# The density and mean nearest-neighbour distance of crystals of space group P-43m

In this section we turn to 11 crystals of space group P-43m, whose density and mean nearest-neighbour distance were calculated with MACE-MPA-0+D3(BJ) using MACE 0.3.16 and are set out in the table below. Of the quantities in the table, only the mean atomic mass is not a calculated result, being given by the formula of each crystal.

| crystal | density (g/cm³) | mean atomic mass (u) | mean nearest-neighbour distance (Å) |
|---|---|---|---|
| La4Pt4BiSb3 | 10.211 | 159.19 | 2.91 |
| Zn3CdTe4 | 5.633 | 102.37 | 2.68 |
| In4As3P | 5.309 | 89.38 | 2.60 |
| Ga4SbAs3 | 5.366 | 78.18 | 2.49 |
| Zn3CdSe4 | 5.348 | 78.05 | 2.49 |
| NbCu3Se4 | 5.675 | 74.93 | 2.44 |
| NaCaIn3P4 | 3.748 | 59.05 | 2.64 |
| Cu4SeO | 5.686 | 58.19 | 1.89 |
| Zn3CdS4 | 4.356 | 54.60 | 2.36 |
| MgCd3O4 | 5.778 | 53.19 | 2.07 |
| Zn3CdO4 | 5.884 | 46.57 | 2.02 |

The largest mean nearest-neighbour distance in the table belongs to La4Pt4BiSb3 and the smallest to Cu4SeO, the two values being 2.91 Å and 1.89 Å. The mean nearest-neighbour distance broadly follows the mean atomic mass, so that crystals whose mean atomic mass is higher tend to have a mean nearest-neighbour distance that is larger too.

Compare Ga4SbAs3 and NaCaIn3P4. Although the mean atomic mass of Ga4SbAs3 is higher (78.18 u against 59.05 u), its mean nearest-neighbour distance (2.49 Å) is smaller than the 2.64 Å of NaCaIn3P4. Although the mean atomic mass of NaCaIn3P4 (59.05 u) is close to that of Cu4SeO (58.19 u), the two are clearly apart in mean nearest-neighbour distance, with 2.64 Å against 1.89 Å.